Calculated density of states near the Fermi level and density of crystals of space group R-3m

Listed here are 17 crystals of space group R-3m together with their density of states near the Fermi level and density, which were computed with r2SCAN using the unnamed plane-wave code. The mean atomic mass needs no calculation of the crystal and is obtained from the formula alone.

```
crystal    DOS within 0.2 eV of the Fermi level (states/eV per atom)  mean atomic mass (u)  density (g/cm³)
Nb3Sb2                                                          0.65                 104.4             8.10
Y3N2                                                            0.58                  58.9             5.29
AlInBi2                                                         0.57                 139.9             8.17
Sb3Te2                                                          0.52                 124.1             6.36
V2CN                                                            0.51                  32.0             6.04
TiAl4                                                           0.51                  31.2             3.17
Hf3C2                                                           0.47                 111.9            12.47
Ti3N2                                                           0.41                  34.3             5.11
Al4CuPt                                                         0.33                  61.1             6.16
Hf4NbN5                                                         0.31                  87.7            12.74
Cd2BiCl                                                         0.27                 117.3             6.93
ZnCu                                                            0.26                  64.5             8.56
Al2Cu3Ag3                                                       0.26                  71.0             8.20
InAgSe2                                                         0.22                  95.2             7.00
Hf5C2N3                                                         0.21                  95.8            13.30
CdSiN2                                                          0.16                  42.1             4.53
BaHfH6                                                          0.07                  40.2             7.30
```

The density of states near the Fermi level is highest for Nb3Sb2, at 0.65 states/eV per atom, and lowest for BaHfH6, at 0.07 states/eV per atom. Across these entries, the density of states near the Fermi level does not follow the density in any recognizable way. Nb3Sb2 and Al2Cu3Ag3 have nearly the same density, 8.10 g/cm³ and 8.20 g/cm³, but clearly different values of the density of states near the Fermi level, 0.65 states/eV per atom and 0.26 states/eV per atom.